### Density of states near the Fermi level, work function and surface energy of films that contain gallium, calculated values

The table lists the density of states near the Fermi level, work function and surface energy of 10 films that contain gallium, calculated with r2SCAN in GPAW.

```
crystal	crystal structure	film	DOS within 0.2 eV of the Fermi level (states/eV per atom)	work function (eV)	surface energy (J/m²)
GaSb(100)	I-4m2	10.9 Å	0.330	4.5	0.32
Li2GaAu(110)	F-43m	6.5 Å	0.393	3.7	0.93
Al2GaInTe3Se(010)	Immm	14.6 Å	0.418	4.2	0.28
MgGaIn2(110)	I-4m2	6.6 Å	0.423	4.1	0.55
GaSnTe2(110)	P4/mmm	15.2 Å	0.457	4.7	0.19
Ga2Cu(001)	P4/mmm	5.8 Å	0.473	4.5	1.05
GaNiIrBi(100)	Pmn2_1	5.9 Å	0.610	4.6	1.13
GaFe(110)	CsCl type	10.2 Å	0.615	4.7	0.77
GaRu3(100)	I4/mmm	3.7 Å	0.774	4.7	2.23
Ti3Al2Ga(100)	C2/m	16.9 Å	0.925	4.0	2.26
```

Of all entries, the density of states near the Fermi level is highest for Ti3Al2Ga(100), at 0.925 states/eV per atom, and lowest for GaSb(100), at 0.330 states/eV per atom. A higher density of states near the Fermi level is, for the most part, accompanied by a higher surface energy.

GaSnTe2(110) and Li2GaAu(110) run against this tendency. The density of states near the Fermi level of GaSnTe2(110) is higher (0.457 states/eV per atom against 0.393 states/eV per atom), yet its surface energy is lower (0.19 J/m² against 0.93 J/m²). GaFe(110) and Ga2Cu(001) also do not follow the trend. The density of states near the Fermi level is higher for GaFe(110) (0.615 states/eV per atom) than for Ga2Cu(001) (0.473 states/eV per atom), while the surface energy of GaFe(110) (0.77 J/m²) is lower than that of Ga2Cu(001) (1.05 J/m²).